Crystals of two elements: mean nearest-neighbour distance and bulk modulus

The table below lists 10 crystals of two elements with their mean nearest-neighbour distance and bulk modulus. All values were calculated with PET-OMat-S in UPET 0.3.1.

```
crystal              mean nearest-neighbour distance (Å)  bulk modulus (GPa)
TiN (WC type)                                      2.152              259.72
FeNi7 (C2/m)                                       2.480              183.00
TaCu (WC type)                                     2.799              160.80
TaZn2 (cubic Laves)                                2.658              154.92
ZrAl2 (cubic Laves)                                2.813              110.05
Al5Ni (P2/m)                                       2.637               98.26
CdSe (rock salt)                                   2.874               61.81
La2Ge (P6_3/mmc)                                   3.204               49.66
GeSn (C2/m)                                        2.767               48.28
Al4Te3 (R-3m)                                      2.899               44.40
```

On the whole, a higher bulk modulus goes with a smaller mean nearest-neighbour distance in this table. Expect some exceptions. An example that breaks the pattern: TaCu (bulk modulus 160.80 GPa, mean nearest-neighbour distance 2.799 Å) and Al5Ni (bulk modulus 98.26 GPa, mean nearest-neighbour distance 2.637 Å). Although the bulk modulus of TaCu is higher, its mean nearest-neighbour distance is larger. TiN comes out on top in bulk modulus, at 259.72 GPa, while Al4Te3 sits at the bottom with 44.40 GPa.